# Calculated band gaps for crystals that contain silicon

The table below gives the band gaps of 15 crystals that contain silicon, as calculated with revPBE in GPAW. Structural relaxation had been carried out beforehand with PBEsol. The mean atomic mass is listed for reference. It follows from the formula and is not a result of the calculations.

```
crystal      structure  band gap (eV)  mean atomic mass (u)
SiO2            rutile          5.192                    20
Si3N4           P6_3/m          4.369                    20
Al2SiGeO7           Cm          3.834                    24
Zr2TiSiO8        I-4m2          3.514                    32
Si3N4            Fd-3m          3.445                    20
SiGeO4          I4_1md          2.888                    27
Si2GeN4           Imma          2.018                    26
TiSi3C4           P3m1          1.123                    23
HfTi2VSi8           Cm          0.000                    46
TiPdSi2         Pmc2_1          0.000                    53
ZrW3Si4           Pmm2          0.000                    94
Ti2NiPdSi4          Pm          0.000                    47
Pd2Pt2Si3Ge         Pm          0.000                    95
Fe2Si         P6_3/mmc          0.000                    47
Si3C              P3m1          0.000                    24
```

The 4 crystals that contain oxygen have a mean band gap of 3.857 eV, and the others one of 0.996 eV. The band gap and the mean atomic mass broadly run in opposite directions: the crystals with a larger band gap mostly have a lower mean atomic mass. Against this tendency, Zr2TiSiO8 has a larger band gap than TiSi3C4 (3.514 eV against 1.123 eV) and still a higher mean atomic mass (32 u against 23 u).

It cannot be concluded from these calculations that all of the crystals can be made. Some of them have so far existed only on paper.